The table below gives the minimum optical phonon frequency and shear modulus of 10 crystals of space group P2_1/m. All values come from PBEsol calculations carried out in the unnamed code.

| crystal | min. optical phonon at Γ (cm⁻¹) | shear modulus (GPa) |
|---|---|---|
| HfSnS4 | 33.65 | 24 |
| PdPtSi2 | 64.66 | 77 |
| SiGeSnN4 | 86.54 | 60 |
| Si3P2N2 | 104.69 | 61 |
| InAu3BiSb | 25.60 | 15 |
| HfVS4 | 51.89 | 42 |
| La2Si2O7 | 59.77 | 42 |
| Lu2Si2O7 | 81.89 | 67 |
| GeSn2N4 | 60.90 | 41 |
| Sn3P2N2 | 33.89 | 33 |

- On the whole, the minimum optical phonon frequency grows with the shear modulus, although the trend admits exceptions.
- One exception concerns PdPtSi2 and SiGeSnN4: PdPtSi2 has the higher shear modulus, 77 GPa compared with 60 GPa, but its minimum optical phonon frequency, 64.66 cm⁻¹, is lower than the 86.54 cm⁻¹ of SiGeSnN4.
- The shear modulus spans a range from 15 GPa for InAu3BiSb to 77 GPa for PdPtSi2.